### Minimum direct gap, layer spacing and energy above the bulk of sheets that contain oxygen: calculated values

The minimum direct gap, layer spacing and energy above the bulk of 6 sheets that contain oxygen have been calculated with optB88-vdW, using CP2K. The results are collected in the following table.

```
crystal         form  minimum direct gap (eV)  layer spacing (Å)  energy above the bulk (J/m²)
CdH2O2      2 layers                      2.1               4.65                         0.616
Ti2CO2      3 layers                      1.0               5.96                         0.562
Nb2O5       2 layers                      2.7               7.01                         0.652
LiH2NO3     2 layers                      2.6               7.15                         0.719
Bi4BrCl3O4  2 layers                      2.4               7.73                         0.474
WMoBr4O4    2 layers                      0.8               8.52                         0.167
```

For Nb2O5 a minimum direct gap of 2.7 eV was obtained, the largest in the set, and for WMoBr4O4 one of 0.8 eV, the smallest. Crystals with a larger minimum direct gap tend to have a higher energy above the bulk as well. This tendency is not followed by Nb2O5 and LiH2NO3. Although Nb2O5 has the larger minimum direct gap (2.7 eV, compared with 2.6 eV for LiH2NO3), its energy above the bulk of 0.652 J/m² is lower than the 0.719 J/m² of LiH2NO3.